The table lists mean nearest-neighbour distance, density and band gap for 11 crystals that contain oxygen, calculated with revPBE in SIESTA.

```json
[
  {"crystal": "InCuO", "structure": "Aem2", "mean nearest-neighbour distance (Å)": 2.04, "density (g/cm³)": 5.82, "band gap (eV)": 0.000},
  {"crystal": "Ba2VSbO6", "structure": "Pm", "mean nearest-neighbour distance (Å)": 2.04, "density (g/cm³)": 4.73, "band gap (eV)": 0.000},
  {"crystal": "KNbO3", "structure": "cubic perovskite", "mean nearest-neighbour distance (Å)": 2.19, "density (g/cm³)": 4.49, "band gap (eV)": 1.385},
  {"crystal": "CaTi2PbO6", "structure": "P4/mmm", "mean nearest-neighbour distance (Å)": 2.12, "density (g/cm³)": 5.91, "band gap (eV)": 1.837},
  {"crystal": "In2SiGeO7", "structure": "Cm", "mean nearest-neighbour distance (Å)": 1.80, "density (g/cm³)": 5.04, "band gap (eV)": 1.997},
  {"crystal": "ZrHfPb2O6", "structure": "Fm-3m", "mean nearest-neighbour distance (Å)": 2.27, "density (g/cm³)": 8.76, "band gap (eV)": 2.343},
  {"crystal": "SnSiO4", "structure": "I-4", "mean nearest-neighbour distance (Å)": 1.71, "density (g/cm³)": 3.23, "band gap (eV)": 3.037},
  {"crystal": "MgWO4", "structure": "P2/c", "mean nearest-neighbour distance (Å)": 1.90, "density (g/cm³)": 6.46, "band gap (eV)": 3.163},
  {"crystal": "Ba3Hf2SnO9", "structure": "P-3m1", "mean nearest-neighbour distance (Å)": 2.28, "density (g/cm³)": 7.56, "band gap (eV)": 3.695},
  {"crystal": "ZrHfO4", "structure": "I4_1/a", "mean nearest-neighbour distance (Å)": 2.08, "density (g/cm³)": 7.91, "band gap (eV)": 4.222},
  {"crystal": "SiO2", "structure": "C222_1", "mean nearest-neighbour distance (Å)": 1.63, "density (g/cm³)": 2.25, "band gap (eV)": 5.841}
]
```

In mean nearest-neighbour distance, the table spans from SiO2, at 1.63 Å, up to Ba3Hf2SnO9, at 2.28 Å. There is a general tendency for a higher density to go with a larger mean nearest-neighbour distance. The tendency does not hold for MgWO4 and KNbO3. Although the density of MgWO4 is higher (6.46 g/cm³ compared with 4.49 g/cm³), its mean nearest-neighbour distance of 1.90 Å is smaller than the 2.19 Å of KNbO3. Measured band gaps are usually larger than those calculated with revPBE.